For 11 crystals that contain carbon we tabulate the density, formation energy and volume per atom. These are computed results, obtained with r2SCAN+rVV10 using VASP. The mean atomic mass in the table is not a calculated result. It follows directly from the chemical formula.

```
crystal             density (g/cm³)  formation energy (eV/atom)  mean atomic mass (u)  volume per atom (Å³)
Ta2NbVC4 (Pmm2)                10.8                     -0.6635                 69.22                  10.7
Mo3Ge2Sn3C4 (P3m1)              7.0                      0.5480                 69.77                  16.5
Cr2GaC (P6_3/mmc)               7.1                     -0.0528                 46.43                  10.8
SiSn8C (Imm2)                   5.7                      0.3882                 98.98                  29.0
Ge3C (P-3m1)                    5.5                      0.5466                 57.48                  17.5
TiNbC2 (P4/mmm)                 6.3                     -0.9143                 41.20                  10.8
Mo2SiC (R-3m)                   7.5                     -0.0665                 58.00                  12.8
GeC (P6_3mc)                    5.8                      0.3241                 42.32                  12.0
GePb3C4 (Pmm2)                  9.1                      0.9783                 92.78                  16.9
GePbC (P-3m1)                   8.0                      0.8243                 97.28                  20.2
Ta3V2CrC6 (P-6)                 9.8                     -0.0351                 64.07                  10.8
```

As a general trend, a crystal with a higher formation energy tends to have a larger volume per atom too. Compare GePb3C4 with SiSn8C. The formation energy is 0.9783 eV/atom for GePb3C4 and 0.3882 eV/atom for SiSn8C, so GePb3C4 has the higher formation energy, but its volume per atom is smaller: 16.9 Å³ against 29.0 Å³.

The mean formation energy is 0.6443 eV/atom among the 5 crystals that contain germanium and -0.2240 eV/atom among those that do not. Of the crystals listed, GePb3C4 has the highest formation energy (0.9783 eV/atom) and TiNbC2 the lowest (-0.9143 eV/atom).